The data set covers 9 crystals of space group C2. Their effective hole mass, band gap and formation energy are computed values, from PBE calculations run in VASP. The column giving mean atomic mass is obtained from each formula and is not an outcome of the calculations.

| crystal | hole mass (mₑ) | band gap (eV) | formation energy (eV/atom) | mean atomic mass (u) |
|---|---|---|---|---|
| Zr6TiGeO16 | 1.9 | 3.511 | -3.165 | 38.5 |
| Zr2HfTiSi4O16 | 1.5 | 2.403 | -2.985 | 32.4 |
| YInGe2O7 | 1.5 | 2.743 | -2.125 | 41.9 |
| TiWBi2O8 | 0.7 | 2.139 | -2.025 | 64.8 |
| RbKBi2O4 | 1.5 | 2.035 | -1.371 | 75.8 |
| YSc3AlGaN6 | 0.5 | 1.001 | -1.328 | 33.7 |
| CaMgHN | 1.2 | 2.283 | -0.670 | 19.8 |
| Pb4Te2SeS | 0.2 | 0.600 | -0.453 | 149.4 |
| Al3In2As5 | 0.2 | 0.811 | -0.385 | 68.5 |

At 3.511 eV, the band gap of Zr6TiGeO16 is the largest in the table, whereas that of Pb4Te2SeS, at 0.600 eV, is the smallest. In most cases, the entries with a larger band gap are also those with a larger effective hole mass.

CaMgHN and RbKBi2O4 go against this tendency. The band gap of CaMgHN is larger (2.283 eV compared with 2.035 eV), but its effective hole mass, at 1.2 mₑ, is smaller than the 1.5 mₑ of RbKBi2O4. Averaged over the 5 entries that contain oxygen, the band gap is 2.566 eV, compared with 1.174 eV for the rest.